Table of band gap and estimated Vickers hardness for crystals that contain phosphorus

The table lists the band gap and estimated Vickers hardness of 6 crystals that contain phosphorus. All values were calculated with PBEsol in VASP.

| crystal | band gap (eV) | estimated Vickers hardness (GPa) |
|---|---|---|
| B3P2N (Imm2) | 0.6 | 28.70 |
| Al5GaP2N4 (P31m) | 0.9 | 11.19 |
| Al5InP6 (Pmm2) | 1.3 | 6.53 |
| AlGa2SbP2 (P3m1) | 0.0 | 5.83 |
| In4AsP3 (Pm) | 0.3 | 4.58 |
| GaIn3Sb2P2 (R3m) | 0.0 | 4.06 |

In most cases, the crystal with the higher estimated Vickers hardness also has the larger band gap. B3P2N and Al5InP6 go against this tendency. The estimated Vickers hardness of B3P2N is higher, at 28.70 GPa against 6.53 GPa. Yet its band gap is smaller, at 0.6 eV against 1.3 eV. Of the crystals in the table, 3 contain gallium. For these, the band gap averages 0.3 eV. For the rest, it averages 0.7 eV.